**Calculated formation energy, minimum optical phonon frequency and Debye temperature of crystals of three elements**

The table below lists the formation energy, minimum optical phonon frequency and Debye temperature of 9 crystals of three elements, calculated with r2SCAN+D3(BJ) in the unnamed plane-wave code.

```json
[
  {"crystal": "AsTeS2 (P1)", "formation energy (eV/atom)": -0.1035, "min. optical phonon at Γ (cm⁻¹)": 42.20, "elastic Debye temperature (K)": 119.08},
  {"crystal": "MgCuBi (half-Heusler)", "formation energy (eV/atom)": -0.1456, "min. optical phonon at Γ (cm⁻¹)": 149.38, "elastic Debye temperature (K)": 258.87},
  {"crystal": "LiMgBi (half-Heusler)", "formation energy (eV/atom)": -0.3388, "min. optical phonon at Γ (cm⁻¹)": 129.18, "elastic Debye temperature (K)": 213.47},
  {"crystal": "MgGeN2 (P3m1)", "formation energy (eV/atom)": -0.5580, "min. optical phonon at Γ (cm⁻¹)": 164.59, "elastic Debye temperature (K)": 619.20},
  {"crystal": "Al4AsP3 (Cm)", "formation energy (eV/atom)": -0.6933, "min. optical phonon at Γ (cm⁻¹)": 96.54, "elastic Debye temperature (K)": 513.72},
  {"crystal": "Zn3TeS2 (I-4m2)", "formation energy (eV/atom)": -0.8090, "min. optical phonon at Γ (cm⁻¹)": 62.44, "elastic Debye temperature (K)": 299.83},
  {"crystal": "KNa2Cl3 (Immm)", "formation energy (eV/atom)": -2.1807, "min. optical phonon at Γ (cm⁻¹)": 77.28, "elastic Debye temperature (K)": 292.16},
  {"crystal": "ZrGeO4 (Cmmm)", "formation energy (eV/atom)": -2.6954, "min. optical phonon at Γ (cm⁻¹)": 126.39, "elastic Debye temperature (K)": 672.97},
  {"crystal": "SrCa2F6 (I4/mmm)", "formation energy (eV/atom)": -4.2694, "min. optical phonon at Γ (cm⁻¹)": 106.79, "elastic Debye temperature (K)": 457.59}
]
```

The Debye temperature and the formation energy broadly move in opposite directions: crystals with a higher Debye temperature mostly show a lower formation energy. For MgGeN2 and KNa2Cl3 the pattern is reversed: MgGeN2 has the higher Debye temperature (619.20 K vs 292.16 K) but the higher formation energy (−0.5580 eV/atom vs −2.1807 eV/atom).